Computed values for crystals that contain potassium: maximum atomic spin moment and formation energy

What follows is a table of 16 crystals that contain potassium. The maximum atomic spin moment and formation energy given for each were calculated in VASP with PBE+U.

```
crystal              max. spin moment of an atom (μB)  formation energy (eV/atom)
K3GdV2O8 (P-3m1)                                 6.83                      −2.709
K2EuSb5 (Cmc2_1)                                 6.75                      −0.420
K2NaMn2F7 (I4/mmm)                               4.65                      −2.965
K2Mn2Si2O7 (P-31m)                               4.63                      −2.620
K5MnFe2O6 (I-42d)                                4.31                      −1.597
K3Mn2F9 (P1)                                     3.81                      −2.935
K2GaFeF7 (Imma)                                  3.79                      −2.956
K2Fe2Ge2O7 (Cm)                                  3.75                      −1.945
RbK2CoF6 (I4/mmm)                                3.27                      −2.712
KCoNiF6 (Imma)                                   3.26                      −2.478
K2MnB2O6 (R-3m)                                  3.06                      −2.346
KCrIn2F10 (Pmma)                                 2.92                      −2.939
KCr4O8 (I4/m)                                    2.56                      −2.149
K6Co2O5 (P4_2/mnm)                               2.52                      −1.435
RbK3V2O6 (P6_3/mcm)                              1.09                      −1.971
KVO3 (Pbcm)                                      0.00                      −2.416
```

For the crystals at hand, the formation energy does not follow the maximum atomic spin moment in any recognisable way. It is useful to split the table. The 6 crystals that contain fluorine average −2.831 eV/atom in formation energy, while the others average −1.961 eV/atom. Of all the crystals in the table, K2EuSb5 has the highest formation energy, −0.420 eV/atom, and K2NaMn2F7 the lowest, −2.965 eV/atom. Compare K3GdV2O8 and K2EuSb5, whose maximum atomic spin moment values, 6.83 μB and 6.75 μB, nearly coincide. The formation energy is −2.709 eV/atom for K3GdV2O8 and −0.420 eV/atom for K2EuSb5, a clear difference. A word of caution is in order: the calculations do not establish that each of these crystals can be made, and some of them exist only on paper.